## Calculated volume per atom and transverse speed of sound of crystals that contain zinc

For each of 19 crystals that contain zinc, the workflow calculated the volume per atom and transverse speed of sound with Stillinger-Weber, using LAMMPS. The results are collected in the following table. Calculations of this kind do not show whether all of these crystals can be made, and some of them exist only on paper.

| crystal | volume per atom (Å³) | transverse speed of sound (km/s) |
|---|---|---|
| Zn3Cd5Te8 (Cm) | 31.8 | 1.872 |
| Zn2CdHgTe4 (P-42m) | 31.0 | 1.692 |
| HgZnTe2 (R3m) | 30.9 | 1.562 |
| Zn3Hg3Te5Se (P3m1) | 29.8 | 1.573 |
| ZnCd3Te2Se2 (Cmm2) | 29.3 | 2.086 |
| Zn3CdTe3Se (R3m) | 28.2 | 2.109 |
| Zn5HgTe5S (Cm) | 27.6 | 1.950 |
| ZnCd3Se4 (P-43m) | 26.4 | 2.366 |
| ZnHg3Se2S2 (Pm) | 25.2 | 1.793 |
| Zn3Hg2Se4S (R3m) | 24.3 | 1.993 |
| Zn5Te2SeS2 (R3m) | 23.9 | 2.656 |
| ZnHgSeS (Pmm2) | 23.9 | 2.029 |
| ZnCd3S4 (P-43m) | 23.5 | 2.870 |
| Zn6TeSe4S (P3m1) | 23.4 | 2.544 |
| Zn4CdSe3S2 (R3m) | 22.6 | 2.610 |
| Zn4HgSe2S3 (R3m) | 22.0 | 2.271 |
| Zn3HgSeS3 (R3m) | 21.9 | 2.455 |
| Zn5TeS4 (R3m) | 21.8 | 2.804 |
| Zn5Cd3S8 (Pm) | 21.6 | 2.847 |

Across the table, crystals with a larger volume per atom mostly have a lower transverse speed of sound, although the link is not strict. A counterexample appears with Zn5Te2SeS2 and Zn4HgSe2S3: with 23.9 Å³ against 22.0 Å³, Zn5Te2SeS2 has the larger volume per atom, and still its transverse speed of sound is higher, at 2.656 km/s compared with 2.271 km/s. Although the volume per atom of Zn3Hg2Se4S (24.3 Å³) is close to that of Zn5Te2SeS2 (23.9 Å³), their transverse speed of sound differs clearly, at 1.993 km/s against 2.656 km/s.